**Films with (010) faces: ionisation energy, electron affinity and minimum direct gap**

We look at the ionisation energy, electron affinity and minimum direct gap of 19 films with (010) faces. The numbers are calculated, not measured. The method is r2SCAN, and the program is VASP.

| crystal | crystal structure | film | ionisation energy (eV) | electron affinity (eV) | minimum direct gap (eV) |
|---|---|---|---|---|---|
| HfSnO4(010) | P2_1/c | 9.6 Å | 8.2 | 5.1 | 3.051 |
| ZrSiGe2O8(010) | Cmmm | 9.6 Å | 7.2 | 4.7 | 2.439 |
| KClO3(010) | P2_1/m | 16.8 Å | 7.0 | 1.3 | 5.744 |
| YNbO4(010) | Imm2 | 6.6 Å | 7.0 | 2.3 | 4.703 |
| CsBaI3(010) | Pnma | 5.2 Å | 6.6 | 1.9 | 4.719 |
| MgCd2S3(010) | Imm2 | 12.2 Å | 6.5 | 4.0 | 2.492 |
| Ag2S(010) | Cmcm | 13.9 Å | 6.1 | 4.4 | 1.683 |
| ZnCdSeS(010) | Pmc2_1 | 21.1 Å | 5.9 | 4.1 | 1.738 |
| GaAlAs2(010) | Cm | 4.0 Å | 5.9 | 3.7 | 2.280 |
| Al2GaAsP2(010) | Imm2 | 9.8 Å | 5.7 | 4.5 | 1.484 |
| AlGa3P2N2(010) | Cm | 8.8 Å | 5.6 | 3.8 | 1.860 |
| ZnCdTe2(010) | Cm | 8.8 Å | 5.5 | 3.5 | 2.038 |
| Ga2InAs3(010) | Cmc2_1 | 3.5 Å | 5.4 | 3.4 | 2.086 |
| Zn5HgTe6(010) | Cm | 6.5 Å | 5.4 | 3.6 | 2.016 |
| In5Sb2AsP2(010) | Cm | 8.7 Å | 5.1 | 3.8 | 1.273 |
| ZrHfO4(010) | Pmmn | 5.3 Å | 4.9 | 1.9 | 3.009 |
| Al3Ga3Sb2As4(010) | Cm | 12.5 Å | 4.9 | 4.1 | 1.133 |
| Pb3Se2S(010) | Immm | 12.1 Å | 4.6 | 3.2 | 1.481 |
| Sc4AlGaN6(010) | C2/m | 13.8 Å | 3.4 | 2.5 | 0.975 |

- The ionisation energy and the minimum direct gap tend to go together. A higher ionisation energy mostly comes with a larger minimum direct gap.
- An exception appears with Ag2S(010) and ZrHfO4(010). Of the two, Ag2S(010) has the higher ionisation energy: 6.1 eV versus 4.9 eV. Its minimum direct gap, however, is smaller: 1.683 eV versus 3.009 eV.
- Compare CsBaI3(010) with MgCd2S3(010). The ionisation energy is almost equal, 6.6 eV against 6.5 eV. The minimum direct gap, however, is 4.719 eV against 2.492 eV.